The table below lists the calculated mean nearest-neighbour distance and electron affinity of 10 films that contain tellurium, obtained with PBE in VASP 6.6.1.

```
crystal            crystal structure   film  mean nearest-neighbour distance (Å)  electron affinity (eV)
PtTeS(11-20)                    P3m1  3.8 Å                                 2.33                     4.1
ZnCd2Te2S(010)                    Cm  6.6 Å                                 2.51                     3.9
ZnHgTeSe(11-20)                  R3m  4.4 Å                                 2.54                     3.8
Hg2TeSe(11-20)                   R3m  9.1 Å                                 2.69                     4.5
Bi2Sb2Te3Se3(010)                 Cm  8.4 Å                                 2.73                     4.0
SnPbTeS(11-20)                   R3m  4.4 Å                                 2.76                     3.4
Te5Se(100)                        P2  5.8 Å                                 2.77                     4.7
BiSb3Te4Se2(010)                  Cm  6.3 Å                                 2.79                     4.3
Cd2HgTe3(100)                  I-4m2  4.7 Å                                 2.79                     3.8
SrCaTeS(11-20)                   R3m  6.6 Å                                 2.91                     2.7
```

Within this table, the mean nearest-neighbour distance and the electron affinity show no clear relation to each other. With a mean nearest-neighbour distance of 2.76 Å for SnPbTeS(11-20) and 2.77 Å for Te5Se(100), the two are almost alike in this respect, but their electron affinity is quite different: 3.4 eV against 4.7 eV. The mean nearest-neighbour distance spans from 2.33 Å for PtTeS(11-20) up to 2.91 Å for SrCaTeS(11-20).